For this table I ran VASP 6.6.1 with LAK on 13 crystals that contain bromine and took their volume per atom and band gap from the output.

| crystal | volume per atom (Å³) | band gap (eV) |
|---|---|---|
| Li4BrCl3 (Pm-3m) | 17.8 | 7.32 |
| CsBrO3 (R3m) | 19.8 | 4.50 |
| NaLiBrCl (R3m) | 21.2 | 5.70 |
| Ag3BrCl2 (P-6m2) | 24.2 | 1.55 |
| Cs2Cd2Br3Cl3 (R-3m) | 32.4 | 1.97 |
| KBr (rock salt) | 35.2 | 5.06 |
| RbHgBr3 (cubic perovskite) | 36.0 | 0.00 |
| CsHgBr3 (cubic perovskite) | 36.6 | 0.00 |
| CsSnBr3 (Pnma) | 38.1 | 2.89 |
| CsSrBrCl2 (P4mm) | 38.7 | 5.23 |
| RbBr (rock salt) | 40.7 | 4.81 |
| CsSrBr3 (Cm) | 42.5 | 4.79 |
| CsBr (rock salt) | 48.2 | 4.70 |

As far as I can tell, knowing the band gap of a crystal in this set tells you little about its volume per atom. The 5 crystals that contain chlorine have a mean volume per atom of 26.9 Å³. For the others it is 37.1 Å³.